# Computed density, formation energy and volume per atom for crystals of space group Cm

I calculated the density, formation energy and volume per atom of 13 crystals of space group Cm with MACE-MPA-0 in MACE 0.3.16 and list the results in the table below. Unlike the other columns, the mean atomic mass requires no calculation and is derived from the formula alone.

| crystal | density (g/cm³) | mean atomic mass (u) | formation energy (eV/atom) | volume per atom (Å³) |
|---|---|---|---|---|
| Ta3AsP2 | 11.7 | 113.3 | -0.7453 | 16.141 |
| Ga3In3AsP5 | 4.5 | 65.3 | -0.2834 | 24.310 |
| AlGa3AsPN2 | 4.8 | 46.3 | -0.3782 | 16.053 |
| In6TeC3S2 | 5.5 | 76.4 | 0.3520 | 23.027 |
| Pt8Si7Ge | 12.3 | 114.4 | -0.6633 | 15.381 |
| VMo2Si5Ge | 6.2 | 50.7 | -0.4327 | 13.515 |
| Nb3VN5 | 6.7 | 44.4 | -0.9433 | 10.949 |
| Sc3GaO6 | 4.2 | 30.1 | -3.1892 | 11.895 |
| Y3AlSi6N8O6 | 4.0 | 27.9 | -2.0207 | 11.705 |
| BaSr3Cu4O8 | 5.3 | 48.9 | -1.8240 | 15.377 |
| ScInSe3 | 5.1 | 79.3 | -1.0580 | 25.836 |
| YScO3 | 4.3 | 36.4 | -3.5784 | 13.944 |
| LaAlO3 | 4.8 | 42.8 | -3.2474 | 14.692 |

A higher mean atomic mass mostly goes along with a larger volume per atom in this set. An exception is found for Pt8Si7Ge and Ga3In3AsP5: the mean atomic mass of Pt8Si7Ge is higher (114.4 u against 65.3 u), yet its volume per atom is smaller (15.381 Å³ against 24.310 Å³). I find a mean volume per atom of 24.391 Å³ for the 3 crystals that contain indium, and of 13.965 Å³ for all others.